The table below collects the degree of spin polarisation near the Fermi level and net spin moment per atom for 6 crystals of space group P4/mmm that contain nickel, computed with WC in FLEUR. For the structures, we used ones already relaxed with PBEsol, a separate method from the one used here. The mean atomic mass column isn't a calculated result, since it simply follows from the formula.

```
crystal	degree of spin polarisation (%)	mean atomic mass (u)	net moment per atom (μB)
Mn2Fe3Ni	3	56.0	1.47
FeNi6Pt	60	75.4	0.83
Fe3Co2Ni	73	57.3	2.05
Fe6CoNi	34	56.6	2.16
Al2CoNi	4	42.9	0.13
MnCoNi6	59	58.3	1.09
```

If we look down the degree of spin polarisation near the Fermi level column, Fe3Co2Ni has the highest degree of spin polarisation near the Fermi level, 73 %, while Mn2Fe3Ni has the lowest degree of spin polarisation near the Fermi level, 3 %. Most of the time, the crystal with the higher degree of spin polarisation near the Fermi level is also the one with the higher mean atomic mass. Take Fe3Co2Ni and FeNi6Pt, though. The degree of spin polarisation near the Fermi level of Fe3Co2Ni is higher, 73 % to 60 %, but its mean atomic mass, at 57.3 u, is lower than the 75.4 u of FeNi6Pt.